For 19 sheets that contain selenium, I calculated band gap and ionisation energy with HSE06 in VASP, and the table collects them. The crystal structures had been relaxed with PBE+D3(BJ) before these calculations.

| crystal | form | band gap (eV) | ionisation energy (eV) |
|---|---|---|---|
| Ga2SeS | 2 layers | 2.6 | 6.10 |
| GaSe | turned 180°, Se over Se | 2.6 | 6.11 |
| P2Se3 | 3 layers | 2.3 | 5.79 |
| MoSe2 | parallel, Se over Se | 2.0 | 5.71 |
| NbSe2Br2 | 2 layers | 1.9 | 5.76 |
| WSe2 | 2 layers | 1.8 | 5.37 |
| InSe | parallel, Se over a hollow | 1.8 | 6.05 |
| Sn2SeS3 | 4 layers | 1.5 | 6.86 |
| PtSe2 | turned 180°, Se over Se | 1.5 | 5.85 |
| HfSeS | single layer | 1.5 | 6.22 |
| ZrHf3Se4S4 | single layer | 1.4 | 6.31 |
| TiSe2 | parallel, Se over Se | 1.1 | 6.49 |
| HfSe2 | 2 layers | 1.1 | 5.95 |
| ZrHfSe4 | 2 layers | 1.0 | 5.94 |
| ZrSe2 | 3 layers | 0.9 | 5.96 |
| ZrSn3Se8 | 2 layers | 0.9 | 6.52 |
| Bi2Te2Se | 3 layers | 0.7 | 5.22 |
| Sb2Se3 | 3 layers | 0.3 | 5.22 |
| HfSnSe2S2 | 2 layers | 0.2 | 6.30 |

In this table, ionisation energy and band gap don't appear to be related in any clear way. If you take the 3 crystals that contain tin, their ionisation energy averages 6.56 eV, while the rest come to 5.88 eV.